# The minimum optical phonon frequency, transverse speed of sound and longitudinal speed of sound of crystals that contain indium

None of the numbers in this table were measured. They are the minimum optical phonon frequency, transverse speed of sound and longitudinal speed of sound of 19 crystals that contain indium, computed with PET-OMat-S in UPET 0.3.1.

| crystal | min. optical phonon at Γ (cm⁻¹) | transverse speed of sound (km/s) | longitudinal speed of sound (km/s) |
|---|---|---|---|
| Li4InH4 (I4/m) | 128.83 | 3.1 | 5.180 |
| YIn2N3 (C2/c) | 108.98 | 3.5 | 6.168 |
| YInN2 (Cm) | 92.61 | 3.5 | 6.133 |
| Al3InNi4 (Im-3m) | 83.77 | 3.0 | 5.769 |
| NbV2In (Ama2) | 77.22 | 2.0 | 4.832 |
| NaInS2 (I-42d) | 76.67 | 1.8 | 3.810 |
| Ga3In2As5 (C2) | 65.27 | 2.4 | 4.285 |
| Al2InAs2P (I-4m2) | 64.47 | 3.0 | 5.290 |
| AlIn2As2P (Cm) | 59.53 | 2.6 | 4.632 |
| Ga5InP6 (Pmm2) | 59.31 | 3.3 | 5.627 |
| InCuAu2 (I4/mmm) | 55.75 | 1.0 | 2.984 |
| AlInCdTe2S2 (C2) | 47.56 | 1.9 | 3.313 |
| ScIn3C3 (P-6m2) | 45.41 | 2.0 | 4.493 |
| InCuTe2 (R-3m) | 44.02 | 1.6 | 3.394 |
| In2SbAs (P-4m2) | 43.58 | 2.0 | 3.663 |
| Sr4In2PN (Amm2) | 32.71 | 1.8 | 3.343 |
| InAgSe2 (P3m1) | 32.44 | 1.5 | 3.254 |
| In6SbAs5 (Cm) | 31.54 | 2.1 | 3.794 |
| In3Cu2Ag2Sn (Pmm2) | 23.74 | 1.4 | 3.125 |

Of all the crystals in the table, Li4InH4 has the highest minimum optical phonon frequency, at 128.83 cm⁻¹, and In3Cu2Ag2Sn has the lowest, at 23.74 cm⁻¹. There is a general tendency in the table for a higher minimum optical phonon frequency to go along with a higher longitudinal speed of sound. One exception is InCuAu2. Its minimum optical phonon frequency of 55.75 cm⁻¹ is higher than the 31.54 cm⁻¹ of In6SbAs5, but its longitudinal speed of sound, at 2.984 km/s, is lower than that of In6SbAs5, at 3.794 km/s. The 3 crystals that contain copper have a mean minimum optical phonon frequency of 41.17 cm⁻¹, while the rest average 65.62 cm⁻¹.